Worked example with crystals that contain selenium and their band gaps

We calculated the band gaps for 6 crystals that contain selenium and collected the results in the table below. The method was SCAN, and the program was VASP 6.6.1. As a first step, done beforehand, the crystal structures had been relaxed with PBE. The mean atomic mass in the table was not a result of the calculations. It followed directly from the chemical formula.

```
crystal	band gap (eV)	mean atomic mass (u)
KCrSe2 (R-3m)	1.363	62.3
Na2Bi2SeS3 (Imm2)	0.751	79.9
Ni2TeSe (P-3m1)	0.000	81.0
Cd2SeS (Pmn2_1)	1.011	84.0
SnPbTeSe (P4/mmm)	0.000	133.1
Hg4TeSe3 (P-43m)	0.000	145.9
```

We compared Na2Bi2SeS3 and Ni2TeSe, which had nearly the same mean atomic mass: 79.9 u and 81.0 u. Their band gap came out clearly different, at 0.751 eV and 0.000 eV. When we sorted the crystals by mean atomic mass, the band gap mostly went the other way: where the mean atomic mass was higher, the band gap was usually smaller. The trend breaks for Cd2SeS and Na2Bi2SeS3. Although the mean atomic mass of Cd2SeS is higher (84.0 u, compared with 79.9 u for Na2Bi2SeS3), the band gap of Cd2SeS is larger (1.011 eV, compared with 0.751 eV). The mean band gap was 0.000 eV for the 3 crystals that contain tellurium and 1.042 eV for all the others.